## Calculated maximum gap near the Fermi level, distance to the site's neighbours and substitution energy of point defects in crystals that contain nitrogen

The maximum gap near the Fermi level, distance to the site's neighbours and substitution energy shown here for 10 point defects in crystals that contain nitrogen come from r2SCAN calculations run in the unnamed code.

```
crystal       crystal structure                                                              defect  max. gap near the Fermi level (eV)  mean distance to neighbours (Å)  substitution energy (eV)
GaN                    wurtzite                                           V-doped, cell of 48 atoms                                1.72                            1.980                     0.008
BN                            –                                    C-doped, sheet, cell of 32 atoms                                3.59                            1.511                     4.261
InAlN2                    I-42d                                          Sn-doped, cell of 32 atoms                                1.67                            2.126                     1.389
CdCN2                      R-3m                                          Al-doped, cell of 64 atoms                                2.26                            1.711                     2.744
ScAlIn2N4                 P-42m                                          Hg-doped, cell of 32 atoms                                1.06                            2.298                     6.406
BC2N                     P222_1  P-doped, −0.8% biaxial strain in the (010) plane, cell of 32 atoms                                1.70                            1.745                     4.230
Y3AlN4                     R-3m                                           C-doped, cell of 32 atoms                                0.34                            2.444                     4.255
Al3InN4                    P3m1                                          Ge-doped, cell of 32 atoms                                1.47                            1.903                     3.932
Sc4Al2GaInN8               P2/m                                          Zn-doped, cell of 32 atoms                                1.36                            2.235                     3.538
Ta3N5                      Cmcm                                          Ru-doped, cell of 48 atoms                                0.57                            2.064                     6.037
```

Crystals with a larger distance to the site's neighbours tend to have a smaller maximum gap near the Fermi level. Compare Zn-doped Sc4Al2GaInN8 with Ru-doped Ta3N5. Although the distance to the site's neighbours of Zn-doped Sc4Al2GaInN8 is larger (2.235 Å against 2.064 Å), its maximum gap near the Fermi level is larger, at 1.36 eV against 0.57 eV.

Defects are treated as neutral here, and the energies are for atoms exchanged with the pure elements.